The table below lists the energy above the bulk and band gap of 12 sheets that contain bismuth, as calculated with PBE+D3(BJ) in GPAW.

| crystal | form | energy above the bulk (J/m²) | band gap (eV) |
|---|---|---|---|
| BiBr3 | single layer | 0.174 | 3.0 |
| BiI3 | 4 layers | 0.216 | 2.4 |
| AgBiP2Se6 | 3 layers | 0.368 | 1.3 |
| Tl2Pt4Bi3I3 | single layer | 0.564 | 1.3 |
| BiTeI | 2 layers | 0.322 | 1.2 |
| ScBiSb2Te3Se3 | single layer | 0.419 | 0.8 |
| Bi4Te2Se3S | single layer | 0.398 | 0.8 |
| Bi4Te4SeS | 2 layers | 0.430 | 0.5 |
| InBi2SbTe4S2 | 3 layers | 0.426 | 0.4 |
| YBiTe3 | 2 layers | 0.573 | 0.2 |
| NbBiSe2S2 | 2 layers | 0.430 | 0.2 |
| AlIn3Bi2Sb2 | 2 layers | 0.739 | 0.0 |

The data indicate that band gap and energy above the bulk tend to move in opposite directions. A larger band gap is mostly accompanied by a lower energy above the bulk. One exception is Tl2Pt4Bi3I3, compared with ScBiSb2Te3Se3. Although the band gap of Tl2Pt4Bi3I3 is larger (1.3 eV against 0.8 eV), its energy above the bulk (0.564 J/m²) is higher than that of ScBiSb2Te3Se3 (0.419 J/m²). For the 3 crystals in the table that contain iodine, the mean band gap amounts to 1.6 eV. The remaining crystals average 0.8 eV.